This table contains 15 crystals that contain cadmium. Their effective hole mass, density and minimum direct gap were computed with vdW-DF-cx in SIESTA 5.4.2.

| crystal | structure | hole mass (mₑ) | density (g/cm³) | minimum direct gap (eV) |
|---|---|---|---|---|
| Mg3Zn2CdS6 | Pm | 0.574 | 3.1 | 2.223 |
| Mg2ZnCdS4 | Cm | 0.478 | 3.2 | 2.154 |
| Mg2ZnCdSe4 | Cm | 0.338 | 4.2 | 1.504 |
| Mg4ZnCdAs4 | Pm | 0.305 | 4.5 | 0.510 |
| Mg3Zn2Cd3S8 | C2/m | 0.543 | 4.5 | 1.085 |
| Mg2ZnCdO4 | P3m1 | 0.943 | 4.5 | 0.801 |
| Mg2Zn3CdO6 | Cm | 0.732 | 4.9 | 1.197 |
| MgZn2CdO4 | Amm2 | 0.565 | 5.0 | 0.791 |
| Mg2Cd3Hg3S8 | P222 | 0.311 | 5.2 | 1.045 |
| Mg3Cd2O5 | I4/mmm | 0.705 | 5.5 | 2.022 |
| ZnCdAs4 | F222 | 0.221 | 5.6 | 0.763 |
| Cd4TeSe3 | Cm | 0.185 | 5.7 | 0.466 |
| Mg2Cd3Hg3Se8 | P222 | 0.159 | 5.9 | 0.513 |
| Mg2Cd3Hg3Te8 | P222 | 0.141 | 6.0 | 0.577 |
| MgCdGeSnO6 | R3 | 1.937 | 6.2 | 1.273 |

Crystals with a larger minimum direct gap tend to have a larger effective hole mass as well. An exception is formed by Mg2ZnCdS4 and Mg2ZnCdO4: Mg2ZnCdS4 has the larger minimum direct gap (2.154 eV against 0.801 eV), yet its effective hole mass is smaller (0.478 mₑ against 0.943 mₑ).